Calculated elastic constant C44, elastic constant C11 and elastic constant C12 for crystals that contain selenium

The table lists elastic constant C44, elastic constant C11 and elastic constant C12 for 19 crystals that contain selenium. All values were calculated at the HSE06 level with VASP.

| crystal | C44 (GPa) | C11 (GPa) | C12 (GPa) |
|---|---|---|---|
| CdSe (wurtzite) | 14.0 | 73.52 | 42.57 |
| Mg2InAgSe4 (I-42m) | 23.2 | 62.32 | 43.30 |
| ZrSiSe4 (I4_1/amd) | 37.9 | 116.51 | 25.35 |
| AlCuSe2 (I-42d) | 41.4 | 97.45 | 58.25 |
| ScCuSe2 (R-3m) | 1.5 | 70.71 | 26.03 |
| Cd2SeS (I-42d) | 25.6 | 68.17 | 48.70 |
| MgCdSe2 (P-4m2) | 24.4 | 78.23 | 29.07 |
| GaCuSe2 (I-42d) | 42.7 | 90.03 | 50.68 |
| Al4SeCN2 (I-42m) | 129.7 | 244.82 | 107.44 |
| Ag2Se (Pn-3m) | 1.5 | 36.93 | 35.32 |
| GaBiSeO6 (P312) | 77.7 | 296.74 | 137.90 |
| Ga2SiSe (I-42d) | 47.1 | 94.04 | 45.51 |
| AlCd2AgSe4 (I-42m) | 24.9 | 68.95 | 45.78 |
| Na2Se (Pn-3m) | 3.7 | 12.11 | 14.98 |
| GaAgSe2 (I-42d) | 25.5 | 74.48 | 46.65 |
| Ca2InAgSe4 (I-42m) | 8.2 | 43.61 | 36.08 |
| Mg2AlAgSe4 (I-42m) | 25.5 | 69.58 | 45.55 |
| MgSe (zinc blende) | 25.8 | 62.91 | 42.90 |
| Au2Se (Pn-3m) | 6.0 | 63.72 | 56.83 |

Averaged over the 4 crystals that contain aluminium, the elastic constant C44 is 55.4 GPa. For the rest it is 24.3 GPa. On the whole, the elastic constant C44 is higher in crystals whose elastic constant C11 is higher. CdSe breaks the pattern when set beside MgSe. Its elastic constant C11 is higher (73.52 GPa against 62.91 GPa). Its elastic constant C44, however, is lower (14.0 GPa against 25.8 GPa).

Calculations like these do not show which crystals can be made. A few of the crystals listed exist only on paper.